This table holds band gap and density for 8 crystals of space group P2_1/m, each obtained from r2SCAN+D3(BJ) calculations run in GPAW 26.7.0.

| crystal | band gap (eV) | density (g/cm³) |
|---|---|---|
| TiS3 | 0.517 | 3.26 |
| ZrS3 | 1.465 | 3.76 |
| Sn2SeS3 | 1.269 | 4.79 |
| TiSe3 | 0.169 | 5.50 |
| HfS3 | 1.456 | 5.60 |
| ReWS4 | 0.000 | 7.57 |
| MoTe2 | 0.000 | 7.63 |
| ReMoTe4 | 0.000 | 8.64 |

The density and the band gap tend to move in opposite directions across the table. Counterexample: HfS3, density 5.60 g/cm³, band gap 1.456 eV, against TiS3, density 3.26 g/cm³, band gap 0.517 eV. The density is higher for HfS3, the band gap larger.